## Computed values for point defects in crystals that contain zirconium: change in volume per atom and distance to the site's neighbours

For 6 point defects in crystals that contain zirconium, we collect here the change in volume per atom and distance to the site's neighbours as calculated with SevenNet-0 using SevenNet 0.13.0.

```
crystal    crystal structure                      defect  change in volume (%)  mean distance to neighbours (Å)
Zr2SiGe               P2_1/m                      25% Nb                -3.578                             2.77
La2Zr2O7               Fd-3m  Hf-doped, cell of 44 atoms                -0.571                             2.53
ZrWC2                  P-6m2                    11.1% Hf                -0.212                             2.35
ZrHfN2                 P-6m2  Sc-doped, cell of 36 atoms                -0.475                             2.28
ZrHfTiN3                P3m1                    11.1% Sc                -0.341                             2.26
Ba2ZrSnO6             P4/mmm  Bi-doped, cell of 40 atoms                 2.221                             2.21
```

In this set the distance to the site's neighbours and the change in volume per atom pull in opposite directions: where the distance to the site's neighbours is larger, the change in volume per atom is mostly smaller. Not every crystal follows this pattern. Compare ZrWC2 with 11.1% Hf and Sc-doped ZrHfN2, whose distance to the site's neighbours values are 2.35 Å and 2.28 Å, respectively. Although the distance to the site's neighbours of ZrWC2 with 11.1% Hf is larger, its change in volume per atom (-0.212 %) is larger than that of Sc-doped ZrHfN2 (-0.475 %). Of all entries, Bi-doped Ba2ZrSnO6 shows the largest change in volume per atom, 2.221 %, and Zr2SiGe with 25% Nb the smallest, -3.578 %.